**Work function and density of states near the Fermi level of films with (100) faces that contain germanium**

Calculations with PBEsol, run in SIESTA, supplied the work function and density of states near the Fermi level of the 11 films with (100) faces that contain germanium collected in the table below. These calculations started from structures already relaxed with PBE.

```
crystal         crystal structure              film  work function (eV)  DOS within 0.2 eV of the Fermi level (states/eV per atom)
LiBe2GePb(100)             P4/nmm             7.9 Å                3.64                                                       0.18
TiCuGe(100)                  Cmcm             3.8 Å                4.01                                                       0.71
GeSn(100)                    Pmm2  15.3 Å, H-capped                4.27                                                       0.01
ZrNiGe2(100)               Pmn2_1             3.9 Å                4.36                                                       0.62
NbNi2Ge(100)                 Pmmn             4.0 Å                4.37                                                       1.11
MnGaGe(100)                P4/nmm             7.9 Å                4.52                                                       0.52
WGe2(100)                  I4/mmm             8.4 Å                4.57                                                       0.53
Pt2SiGe(100)               Pmn2_1             5.5 Å                4.72                                                       0.47
Si2Ge2SnC(100)               Imm2             5.8 Å                4.74                                                       0.31
Pd2SiGe(100)                 Pmma             4.9 Å                4.77                                                       0.21
NiPtGe(100)                 I-4m2             9.7 Å                4.82                                                       0.55
```

The density of states near the Fermi level spans a range from 0.01 states/eV per atom for GeSn(100) up to 1.11 states/eV per atom for NbNi2Ge(100). Knowing the work function of a crystal here says little about its density of states near the Fermi level, as the two do not follow each other in any clear way. With a work function of 4.36 eV for ZrNiGe2(100) and 4.37 eV for NbNi2Ge(100), the two crystals are nearly matched, but their density of states near the Fermi level is not, at 0.62 states/eV per atom and 1.11 states/eV per atom. Averaged over the 3 crystals that contain nickel, the density of states near the Fermi level comes to 0.76 states/eV per atom. The remaining crystals average 0.37 states/eV per atom.